Using PET-OMat-S in UPET, formation energy, shear modulus, bulk modulus and volume per atom were calculated for 19 crystals that contain silver, and the table gives the results.

```json
[
  {"crystal": "Sr2AgAuAs2 (P-6m2)", "formation energy (eV/atom)": -0.8550, "shear modulus (GPa)": 29.1, "bulk modulus (GPa)": 52.28, "volume per atom (Å³)": 25.527},
  {"crystal": "Zr2AgPt (P4/mmm)", "formation energy (eV/atom)": -0.4854, "shear modulus (GPa)": 16.0, "bulk modulus (GPa)": 126.59, "volume per atom (Å³)": 19.578},
  {"crystal": "Ag2SnPbS4 (C2/m)", "formation energy (eV/atom)": -0.2539, "shear modulus (GPa)": 17.1, "bulk modulus (GPa)": 59.29, "volume per atom (Å³)": 21.514},
  {"crystal": "Al3Co2Ag (P2/m)", "formation energy (eV/atom)": -0.2468, "shear modulus (GPa)": 59.2, "bulk modulus (GPa)": 131.93, "volume per atom (Å³)": 13.512},
  {"crystal": "CdAg2PbTeS3 (Cm)", "formation energy (eV/atom)": -0.2145, "shear modulus (GPa)": 12.2, "bulk modulus (GPa)": 43.29, "volume per atom (Å³)": 28.112},
  {"crystal": "Mg4Ni3Ag (Cmmm)", "formation energy (eV/atom)": -0.1598, "shear modulus (GPa)": 32.1, "bulk modulus (GPa)": 83.23, "volume per atom (Å³)": 15.085},
  {"crystal": "ZrAg (P4/nmm)", "formation energy (eV/atom)": -0.1377, "shear modulus (GPa)": 45.1, "bulk modulus (GPa)": 99.00, "volume per atom (Å³)": 20.271},
  {"crystal": "Rb3Ag2AuC6N6 (P-1)", "formation energy (eV/atom)": -0.1336, "shear modulus (GPa)": 3.6, "bulk modulus (GPa)": 10.35, "volume per atom (Å³)": 27.672},
  {"crystal": "Al3In3Co2Ag2 (Pm)", "formation energy (eV/atom)": -0.1206, "shear modulus (GPa)": 37.7, "bulk modulus (GPa)": 84.64, "volume per atom (Å³)": 18.206},
  {"crystal": "InAgAu2Sn4 (P2/m)", "formation energy (eV/atom)": -0.0594, "shear modulus (GPa)": 6.7, "bulk modulus (GPa)": 48.71, "volume per atom (Å³)": 25.848},
  {"crystal": "Al5Ag3 (Amm2)", "formation energy (eV/atom)": -0.0367, "shear modulus (GPa)": 24.8, "bulk modulus (GPa)": 79.46, "volume per atom (Å³)": 16.888},
  {"crystal": "Ta4AlCo8Ag3 (I4/mmm)", "formation energy (eV/atom)": -0.0233, "shear modulus (GPa)": 73.5, "bulk modulus (GPa)": 194.08, "volume per atom (Å³)": 13.549},
  {"crystal": "Mg2CoAg (P4/mmm)", "formation energy (eV/atom)": -0.0194, "shear modulus (GPa)": 34.3, "bulk modulus (GPa)": 75.02, "volume per atom (Å³)": 16.086},
  {"crystal": "AlGaAg (R-3m)", "formation energy (eV/atom)": 0.0117, "shear modulus (GPa)": 9.6, "bulk modulus (GPa)": 59.29, "volume per atom (Å³)": 19.475},
  {"crystal": "In2NiCu2Ag3 (Amm2)", "formation energy (eV/atom)": 0.0370, "shear modulus (GPa)": 26.8, "bulk modulus (GPa)": 96.66, "volume per atom (Å³)": 16.420},
  {"crystal": "Ta2AgSb3 (P-4m2)", "formation energy (eV/atom)": 0.0720, "shear modulus (GPa)": 57.9, "bulk modulus (GPa)": 119.15, "volume per atom (Å³)": 21.233},
  {"crystal": "Co2NiAg (P4mm)", "formation energy (eV/atom)": 0.1927, "shear modulus (GPa)": 58.9, "bulk modulus (GPa)": 148.34, "volume per atom (Å³)": 12.568},
  {"crystal": "Ni3CuAg2 (P3m1)", "formation energy (eV/atom)": 0.2090, "shear modulus (GPa)": 45.9, "bulk modulus (GPa)": 138.90, "volume per atom (Å³)": 13.361},
  {"crystal": "AlCo5Ag6 (P3m1)", "formation energy (eV/atom)": 0.2549, "shear modulus (GPa)": 34.7, "bulk modulus (GPa)": 115.39, "volume per atom (Å³)": 14.868}
]
```

In most cases, the bulk modulus is higher where the shear modulus is higher. Mg2CoAg runs against this: its shear modulus is higher than that of Zr2AgPt (34.3 GPa against 16.0 GPa), yet its bulk modulus, 75.02 GPa, is lower than the 126.59 GPa of Zr2AgPt. With 73.5 GPa, Ta4AlCo8Ag3 has the highest shear modulus in the table, while Rb3Ag2AuC6N6 has the lowest, 3.6 GPa.